Calculated volume per atom and band gap for crystals that contain zinc

The table lists the volume per atom and band gap of 10 crystals that contain zinc, calculated with PBEsol in VASP 6.6.1.

| crystal | volume per atom (Å³) | band gap (eV) |
|---|---|---|
| MgZn2GaInO6 (Pm) | 11.89 | 0.9 |
| Zn5CdSe4S2 (R3) | 22.20 | 1.2 |
| ZnSb (P6/mmm) | 22.83 | 0.0 |
| Zn2Sn2SbAs2P (C2) | 25.71 | 0.0 |
| Zr3ZnCu2 (Fd-3m) | 16.91 | 0.0 |
| Zn2Al2O5 (P6_3/mmc) | 10.23 | 2.0 |
| LiZn13 (Fm-3c) | 15.43 | 0.0 |
| CaZnO2 (Pmmn) | 11.58 | 2.4 |
| Zn4Sb2S (P4/mmm) | 22.01 | 0.0 |
| Mg3Zn4CdO8 (P3m1) | 12.34 | 1.3 |

Zn5CdSe4S2 and Zn4Sb2S share almost the same volume per atom (22.20 Å³ and 22.01 Å³). The band gap still differs clearly, 1.2 eV for Zn5CdSe4S2 against 0.0 eV for Zn4Sb2S. Compared pair by pair, the crystal whose volume per atom is larger usually has the smaller band gap. Zn5CdSe4S2 and LiZn13 go against this tendency. Zn5CdSe4S2 has the larger volume per atom (22.20 Å³ against 15.43 Å³), yet its band gap is larger: 1.2 eV against 0.0 eV. PBEsol usually gives band gaps that are smaller than the measured ones.